**Films with (110) faces: mean nearest-neighbour distance and surface energy**

Please find below the mean nearest-neighbour distance and surface energy of 10 films with (110) faces, which I calculated with PBEsol in GPAW 26.7.0.

```
crystal        crystal structure    film  mean nearest-neighbour distance (Å)  surface energy (J/m²)
BaTe(110)              rock salt  14.8 Å                                3.394                   0.56
CaTe(110)              rock salt  15.6 Å                                3.097                   0.69
AuSn(110)                 P4/mmm   4.9 Å                                2.904                   0.49
Li3Ag(110)                 Fm-3m  11.3 Å                                2.703                   0.66
Al3Ru2(110)               I4/mmm   6.5 Å                                2.527                   2.23
MnCdCoSi(110)               P4mm   3.9 Å                                2.444                   1.75
Si5Pb(110)                  C2/m   7.8 Å                                2.411                   0.99
FeNi(110)                 P4/mmm   3.5 Å                                2.401                   2.71
HfNiSi(110)         half-Heusler   8.1 Å                                2.390                   2.54
AlN(110)             zinc blende  10.8 Å                                1.861                   2.43
```

- There is a general tendency for the surface energy to be lower where the mean nearest-neighbour distance is larger.
- An exception can be seen in Al3Ru2(110), whose mean nearest-neighbour distance (2.527 Å) is larger than that of Si5Pb(110) (2.411 Å), while its surface energy (2.23 J/m²) is higher than that of Si5Pb(110) (0.99 J/m²).
- The tendency does not hold for FeNi(110) and AlN(110) either. Of these two, FeNi(110) has the larger mean nearest-neighbour distance (2.401 Å versus 1.861 Å), and yet its surface energy of 2.71 J/m² is higher than that of AlN(110), which is 2.43 J/m².
- MnCdCoSi(110) and FeNi(110) have nearly the same mean nearest-neighbour distance (2.444 Å and 2.401 Å) but clearly different values of surface energy (1.75 J/m² and 2.71 J/m²).
- Of the crystals in the table, FeNi(110) has the highest surface energy, at 2.71 J/m², and AuSn(110) has the lowest surface energy, at 0.49 J/m².